## Crystals that contain tungsten: volume per atom, density of states near the Fermi level, density and formation energy

Calculations with PBE in Quantum ESPRESSO 7.5 gave the volume per atom, density of states near the Fermi level, density and formation energy shown here. The table contains 6 crystals that contain tungsten.

```
crystal  structure  volume per atom (Å³)  DOS within 0.2 eV of the Fermi level (states/eV per atom)  density (g/cm³)  formation energy (eV/atom)
WMoCO         P3m1                12.280                                                       0.39            10.41                       -0.27
VWN2          Imm2                 9.500                                                       0.53            11.48                       -0.73
Ti4W2CN      P-3m1                13.387                                                       0.89             9.07                       -0.60
TiW3          Ama2                16.307                                                       0.90            15.26                        0.05
AgW4        I4/mmm                16.503                                                       0.92            16.97                        0.46
AgRu2W     Heusler                15.188                                                       0.97            13.50                        0.37
```

The largest value of the density of states near the Fermi level is 0.97 states/eV per atom, for AgRu2W. The smallest is 0.39 states/eV per atom, for WMoCO. The formation energy mostly rises with the density of states near the Fermi level. Crystals with a higher density of states near the Fermi level usually show a higher formation energy. Against the trend, the formation energy of VWN2 is lower than that of WMoCO, at -0.73 eV/atom against -0.27 eV/atom. This holds although the density of states near the Fermi level of VWN2 is higher, at 0.53 states/eV per atom against 0.39 states/eV per atom.